## Minimum direct gap and ionisation energy for a set of sheets that contain iodine

This table holds calculated values of the minimum direct gap and ionisation energy for 7 sheets that contain iodine. All calculations used HSE06@PBE and were run in GPAW. The relaxation of the structures was carried out with PBE, before the calculations reported here.

\begin{tabular}{lrr}
\hline
crystal & minimum direct gap (eV) & ionisation energy (eV) \\
\hline
IO3 & 3.4 & 9.3 \\
CaPb3I8 & 3.8 & 7.0 \\
SnPbI4 & 3.2 & 6.5 \\
YBiI6 & 3.9 & 7.1 \\
LaBiI6 & 4.4 & 7.3 \\
InI & 2.7 & 5.3 \\
InAgI2 & 2.9 & 5.9 \\
\hline
\end{tabular}

The ionisation energy ranges from 5.3 eV for InI to 9.3 eV for IO3. As a rule, the ionisation energy tends to be higher where the minimum direct gap is larger. Compare YBiI6 and IO3: YBiI6 has a larger minimum direct gap, 3.9 eV against 3.4 eV, and still its ionisation energy of 7.1 eV is lower than the 9.3 eV of IO3.